## Crystals of space group Pm: formation energy and density of states near the Fermi level

We calculate the formation energy and density of states near the Fermi level of 9 crystals of space group Pm with LDA, running GPAW 26.7.0, and collect the results in this table. The mean atomic mass column needs only the formula of each crystal, not a calculation.

```
crystal     formation energy (eV/atom)  DOS within 0.2 eV of the Fermi level (states/eV per atom)  mean atomic mass (u)
PdIr3Si3Ge                      -0.636                                                      0.239                   105
Pd4Si3Ge                        -0.592                                                      0.276                    73
Hf2NiPtSi4                      -0.591                                                      0.337                    90
TiTaSiGe                        -0.536                                                      0.531                    82
Ni3PdSiGe3                      -0.448                                                      0.308                    66
Ni4SiGe3                        -0.442                                                      0.280                    60
AgAuPd4Sn4                      -0.403                                                      0.340                   121
Al2Cu3Ag3                       -0.111                                                      0.265                    71
Cu2AgSn                          0.025                                                      0.240                    88
```

At 0.025 eV/atom, the formation energy of Cu2AgSn is the highest in the table. PdIr3Si3Ge sits at the other end with -0.636 eV/atom. We see no clear link between the formation energy and the mean atomic mass across this table. The mean formation energy is -0.541 eV/atom among the 6 crystals that contain silicon and -0.163 eV/atom among the others.